**Calculated longitudinal speed of sound, transverse speed of sound and elastic constant C12 of crystals of space group I-4 that contain tellurium**

Below are the longitudinal speed of sound, transverse speed of sound and elastic constant C12 of 9 crystals of space group I-4 that contain tellurium. All values were calculated with SevenNet-l3i5 in SevenNet.

| crystal | longitudinal speed of sound (km/s) | transverse speed of sound (km/s) | C12 (GPa) |
|---|---|---|---|
| AlInCu2Te4 | 3.6 | 1.87 | 39 |
| ZnGaInTe4 | 3.0 | 1.67 | 24 |
| AlGaCdTe4 | 2.9 | 1.67 | 15 |
| ScAlCdTe4 | 2.8 | 1.52 | 17 |
| MgHg4Te4Se | 2.8 | 1.35 | 27 |
| ZnHg4Te4Se | 2.8 | 1.37 | 28 |
| CdHg4Te4Se | 2.7 | 1.31 | 26 |
| Sc2CdTe4 | 2.7 | 1.33 | 18 |
| AlTlCdTe4 | 2.6 | 1.42 | 19 |

As a tendency, crystals with a higher longitudinal speed of sound also showed a higher transverse speed of sound. A counterexample was MgHg4Te4Se compared with AlTlCdTe4. Its longitudinal speed of sound of 2.8 km/s exceeded the 2.6 km/s of AlTlCdTe4, but its transverse speed of sound of 1.35 km/s was lower than the 1.42 km/s of AlTlCdTe4. For transverse speed of sound, the extremes were AlInCu2Te4 at 1.87 km/s and CdHg4Te4Se at 1.31 km/s.